## Computed density of states near the Fermi level, Drude plasma energy and product of resistivity and mean free path of crystals with the bcc structure

We run Elk with PBE on 11 crystals with the bcc structure and report their calculated density of states near the Fermi level, Drude plasma energy and product of resistivity and mean free path in the table. A relaxation with PBEsol precedes these calculations and fixes the structures.

```
crystal	DOS within 0.2 eV of the Fermi level (states/eV per atom)	Drude plasma energy (eV)	resistivity × mean free path (×10⁻¹⁶ Ω m²)
Rb	0.9	3.811	24.712
Ba	1.2	3.065	22.414
Na	0.5	6.045	13.948
Li	0.5	6.712	9.449
Tl	0.4	8.700	9.078
W	0.5	7.746	8.003
Mo	0.6	8.820	5.872
Cr	0.7	7.330	5.744
Ta	1.3	9.065	4.141
Nb	1.5	9.417	3.826
V	1.7	8.402	3.378
```

- Of all entries, Rb has the largest product of resistivity and mean free path, at 24.712 ×10⁻¹⁶ Ω m², and V has the smallest, at 3.378 ×10⁻¹⁶ Ω m².
- A larger product of resistivity and mean free path tends to go with a lower Drude plasma energy in this set.
- Tl and Cr run against this tendency: Tl has the larger product of resistivity and mean free path of the two (9.078 ×10⁻¹⁶ Ω m² against 5.744 ×10⁻¹⁶ Ω m²), yet its Drude plasma energy, 8.700 eV, is higher than that of Cr, 7.330 eV.